# Crystals that contain manganese compared by mean nearest-neighbour distance, Fermi velocity, density of states near the Fermi level and formation energy

Using VASP with LDA, we calculated the mean nearest-neighbour distance, Fermi velocity, density of states near the Fermi level and formation energy of 13 crystals that contain manganese. Here are the numbers.

```
crystal,structure,mean nearest-neighbour distance (Å),mean Fermi velocity (×10⁵ m/s),DOS within 0.2 eV of the Fermi level (states/eV per atom),formation energy (eV/atom)
MnFe3,C2/m,2.392,2.95,1.633,-0.09
MnCoNi2,C2/m,2.391,2.11,1.595,0.04
Ti2MnCr,Heusler,2.539,3.40,1.591,-0.10
MnFeCo,P3m1,2.371,2.94,1.382,-0.05
MnFe3,R-3m,2.360,2.78,1.322,0.06
MnCo,WC type,2.382,3.32,1.242,-0.08
Mn3Ge,Cu3Au type,2.517,1.99,1.146,0.02
MnCrGe2,Heusler,2.514,3.01,0.842,0.09
MnCoAgSn,F-43m,2.661,3.49,0.810,0.27
MnNi2Sb,Heusler,2.556,4.72,0.524,-0.03
MnAlAgPt,F-43m,2.650,5.37,0.504,-0.25
MnAgPtPb,F-43m,2.814,5.55,0.424,0.24
MnAgPtSn,F-43m,2.755,6.26,0.361,-0.01
```

Crystals with a larger mean nearest-neighbour distance tend to have a lower density of states near the Fermi level, though not in every case. For MnFe3 (C2/m) against MnFe3 (R-3m) it works the other way: the larger mean nearest-neighbour distance belongs to MnFe3 (C2/m) (2.392 Å against 2.360 Å), but the density of states near the Fermi level of MnFe3 (C2/m) is higher (1.633 states/eV per atom against 1.322 states/eV per atom). Likewise, Ti2MnCr has a larger mean nearest-neighbour distance than MnCo (2.539 Å vs. 2.382 Å) but a density of states near the Fermi level that is higher (1.591 states/eV per atom vs. 1.242 states/eV per atom). Among the 3 crystals that contain platinum, the mean density of states near the Fermi level comes to 0.430 states/eV per atom. The other crystals reach a mean of 1.209 states/eV per atom.